The table below lists the density of states near the Fermi level and maximum atomic spin moment of 8 films with (0001) faces, all calculated with LDA in FLEUR. Before these calculations, all structures were relaxed with PBEsol.

| crystal | crystal structure | film | DOS within 0.2 eV of the Fermi level (states/eV per atom) | max. spin moment of an atom (μB) |
|---|---|---|---|---|
| Tb(0001) | hcp | 5.6 Å | 9.8 | 5.92 |
| Sm(0001) | hcp | 5.9 Å | 12.6 | 5.90 |
| Pr2O3(0001) | P-3m1 | 5.9 Å | 4.2 | 1.93 |
| Co(0001) | P6_3/mmc | 13.9 Å | 0.9 | 1.66 |
| NiPt2(0001) | CdI2 type | 12.9 Å | 1.7 | 0.86 |
| La3Ce2(0001) | – | 15 Å, Ce at the surface | 4.0 | 0.75 |
| Ni3Cu2(0001) | – | 10 Å, Cu at the surface | 1.3 | 0.64 |
| CoRh2Si2(0001) | – | 10 Å, Co at the surface | 0.8 | 0.00 |

Crystals with a higher density of states near the Fermi level mostly have a larger maximum atomic spin moment as well, although the trend is not strict. The tendency does not hold for La3Ce2(0001) and Co(0001). Although the density of states near the Fermi level of La3Ce2(0001) is higher (4.0 states/eV per atom against 0.9 states/eV per atom), its maximum atomic spin moment is smaller than that of Co(0001) (0.75 μB against 1.66 μB). The maximum atomic spin moment ranges from 0.00 μB for CoRh2Si2(0001) up to 5.92 μB for Tb(0001).